Calculations with r2SCAN in VASP gave the band gap and surface energy of 11 films that contain strontium. The table below shows the results.

| crystal | crystal structure | film | band gap (eV) | surface energy (J/m²) |
|---|---|---|---|---|
| Sr2As(100) | I4/mmm | 9.5 Å | 0.000 | 0.40 |
| Ba2Sr7(0001) | P-3m1 | 12.3 Å | 0.000 | 0.44 |
| SrS(001) | rock salt | 12.0 Å | 2.954 | 0.46 |
| SrCa3(111) | Cu3Au type | 9.7 Å | 0.000 | 0.46 |
| Sr2PdO3(001) | Immm | 19.1 Å | 0.548 | 0.73 |
| SrCuSb(11-20) | P6_3/mmc | 8.9 Å | 1.053 | 0.83 |
| SrSi2(001) | P4_132 | 9.8 Å | 0.000 | 0.93 |
| SrCu2O3(100) | Cmmm | 5.9 Å | 0.000 | 1.02 |
| SrGeTeO6(11-20) | P312 | 10.2 Å | 2.323 | 1.27 |
| SrPt2Si(11-20) | P6_222 | 7.2 Å | 0.000 | 1.42 |
| SrB6(311) | Pm-3m | 3.8 Å | 0.000 | 2.17 |

The surface energy ranges from 0.40 J/m² for Sr2As(100) to 2.17 J/m² for SrB6(311). No clear link between the band gap and the surface energy appears in these data.